### Germanium vacancies: maximum shift of a host atom and outward shift of the neighbours

We consider 8 germanium vacancies. Their maximum shift of a host atom and outward shift of the neighbours, given in the table, are results of r2SCAN calculations carried out in VASP 6.6.1.

| crystal | crystal structure | defect | max. shift of a host atom (Å) | mean outward shift of neighbours (Å) |
|---|---|---|---|---|
| Si2Ge3C | P3m1 | Ge vacancy (next to 3 Ge and 1 Si), cell of 23 atoms | 0.23 | −0.19 |
| Ge2PbC3 | P3m1 | Ge vacancy (site 1 of 2), cell of 23 atoms | 0.27 | 0.26 |
| Si5Ge4Sn3C4 | P3m1 | Ge vacancy (site 4 of 4), cell of 47 atoms | 0.36 | −0.33 |
| Si6Ge | R3m | Ge vacancy (site 1 of 2), cell of 41 atoms | 0.65 | −0.33 |
| SiGeO4 | I-4 | Ge vacancy, cell of 29 atoms | 0.99 | −0.32 |
| Si4Ge5Sn2C | Cm | Ge vacancy (site 2 of 5), cell of 23 atoms | 1.75 | −0.46 |
| Si3Ge4Sn3 | Cm | Ge vacancy (next to 3 Ge and 1 Si), cell of 29 atoms | 2.27 | −0.60 |
| Si4Ge3Sn | Pmm2 | Ge vacancy (site 1 of 2), cell of 31 atoms | 2.47 | −0.66 |

A general tendency may be observed here: the larger the maximum shift of a host atom, the smaller, as a rule, the outward shift of the neighbours. The tendency does not hold in every case. Compare the Ge vacancy in SiGeO4 and the Ge vacancy in Si5Ge4Sn3C4: the former has the larger maximum shift of a host atom (0.99 Å against 0.36 Å), but its outward shift of the neighbours is larger (−0.32 Å against −0.33 Å). The outward shift of the neighbours is largest for the Ge vacancy in Ge2PbC3, which reaches 0.26 Å, and smallest for the Ge vacancy in Si4Ge3Sn, which has −0.66 Å. For the 4 crystals that contain tin, the mean outward shift of the neighbours amounts to −0.51 Å, compared with −0.15 Å for the remainder of the table.